## Calculated density and volume per atom of crystals that contain aluminium

Using SIESTA 5.4.2 with PW91, the density and volume per atom were calculated for 7 crystals that contain aluminium, and the results are gathered in the table. Only the mean atomic mass is not computed here. It is fixed by the formula of each crystal.

<table>
<tr><th>crystal</th><th>structure</th><th>mean atomic mass (u)</th><th>density (g/cm³)</th><th>volume per atom (Å³)</th></tr>
<tr><td>ScAl2</td><td>cubic Laves</td><td>32.97</td><td>3.00</td><td>18.3</td></tr>
<tr><td>Al2Pt</td><td>I4/mcm</td><td>83.01</td><td>8.30</td><td>16.6</td></tr>
<tr><td>NbAl3</td><td>I4/mmm</td><td>43.46</td><td>4.49</td><td>16.1</td></tr>
<tr><td>Hf4AlN3</td><td>P6_3/mmc</td><td>97.87</td><td>11.74</td><td>13.8</td></tr>
<tr><td>AlNi2As</td><td>Pmc2_1</td><td>54.82</td><td>6.65</td><td>13.7</td></tr>
<tr><td>InAlN2</td><td>P3m1</td><td>42.45</td><td>5.25</td><td>13.4</td></tr>
<tr><td>AlGaO3</td><td>R3c</td><td>28.94</td><td>5.10</td><td>9.4</td></tr>
</table>

- The mean atomic mass and the density tend to rise together, with a higher mean atomic mass generally accompanied by a higher density.
- Still, there are departures from the trend, such as ScAl2 and AlGaO3. Here ScAl2 has the higher mean atomic mass, at 32.97 u against 28.94 u, while its density is lower, at 3.00 g/cm³ against 5.10 g/cm³.
- Density is mean atomic mass divided by volume per atom, so ScAl2 can be less dense than AlGaO3 despite its heavier atoms. Those atoms simply take up more room, at 18.3 Å³ per atom compared with 9.4 Å³.
- Among these crystals, Hf4AlN3 has the highest density at 11.74 g/cm³, while ScAl2 has the lowest at 3.00 g/cm³.

With PW91, volumes are usually a little too large, and the densities a little too low as a result.